## Densities of states near the Fermi level of crystals of space group I4/mmm

Calculated values of densities of states near the Fermi level are reported here for 14 crystals of space group I4/mmm. They were obtained with FLEUR at the PBEsol level. Structural relaxation had been carried out with PBE before the present calculations. We note that the mean atomic mass follows from the composition and was not computed.

| crystal | mean atomic mass (u) | DOS within 0.2 eV of the Fermi level (states/eV per atom) |
|---|---|---|
| SmAl2Pd2 | 83 | 2.414 |
| TiW2 | 139 | 0.977 |
| FeCo2Pt2 | 113 | 0.923 |
| RuMo4 | 97 | 0.858 |
| LaFe2P2 | 63 | 0.747 |
| CsZr2P2 | 75 | 0.516 |
| In4Cu | 105 | 0.405 |
| Li2Zn | 26 | 0.390 |
| LaNi2P2 | 64 | 0.387 |
| Sc2BC2 | 25 | 0.382 |
| InAu2Sb2 | 150 | 0.362 |
| LaCu2Ge2 | 82 | 0.289 |
| LaAu2Si2 | 118 | 0.279 |
| WSi2 | 80 | 0.089 |

The density of states near the Fermi level ranges from 0.089 states/eV per atom for WSi2 to 2.414 states/eV per atom for SmAl2Pd2. We find no consistent trend linking the density of states near the Fermi level to the mean atomic mass among the entries listed.